**Calculated band gaps of crystals with the cubic perovskite structure that contain oxygen**

For 7 crystals with the cubic perovskite structure that contain oxygen, the table gives the band gaps. These are calculated values, obtained with LDA in ABINIT. We did not relax the structures with the same method: that step had already been done with PBE. The mean atomic mass is fixed by the composition, so it is given here without any calculation.

```
crystal  band gap (eV)  mean atomic mass (u)
SrNbO3             0.0                    46
SrMoO3             0.0                    46
SrSnO3             0.9                    51
PbTiO3             1.6                    61
PbZrO3             2.2                    69
HfPbO3             2.3                    87
SrHfO3             3.6                    63
```

If we compare two crystals, the one with the larger band gap will in most cases also have the higher mean atomic mass. SrHfO3 and PbZrO3 go against the tendency. Although the band gap of SrHfO3 is larger (3.6 eV versus 2.2 eV), its mean atomic mass is lower than that of PbZrO3 (63 u versus 69 u).